Each row of the table is one of 14 crystals of space group Pmmn. The columns give the mean nearest-neighbour distance, shear modulus and longitudinal speed of sound. These are results of PET-MAD-S 1.6 calculations in UPET 0.3.1.

| crystal | mean nearest-neighbour distance (Å) | shear modulus (GPa) | longitudinal speed of sound (km/s) |
|---|---|---|---|
| VPdPt | 2.655 | 88 | 4.84 |
| HfTiC2 | 2.209 | 176 | 7.09 |
| BaSrCl4 | 3.046 | 13 | 4.00 |
| ScInN2 | 2.252 | 117 | 7.30 |
| TiV | 2.571 | 43 | 5.64 |
| Zr2CN | 2.304 | 158 | 7.90 |
| K3AuSi4 | 2.757 | 12 | 3.61 |
| Cu2AgSn | 2.699 | 28 | 3.83 |
| LiAgCl2 | 2.591 | 14 | 3.81 |
| ScTiN2 | 2.143 | 169 | 9.79 |
| YScN2 | 2.298 | 134 | 8.14 |
| CaCdF4 | 2.335 | 33 | 5.43 |
| Li2Al3Ag3 | 2.720 | 28 | 4.38 |
| Au3Pb | 2.862 | 12 | 2.32 |

The mean nearest-neighbour distance and the shear modulus tend to move in opposite directions. There may be exceptions. The tendency does not hold for VPdPt and CaCdF4. The mean nearest-neighbour distance of VPdPt is 2.655 Å, that of CaCdF4 is 2.335 Å. The shear modulus of VPdPt is 88 GPa, that of CaCdF4 is 33 GPa, so it is higher for VPdPt. Zr2CN (2.304 Å) and CaCdF4 (2.335 Å) are close in mean nearest-neighbour distance. In shear modulus they are far apart, at 158 GPa and 33 GPa.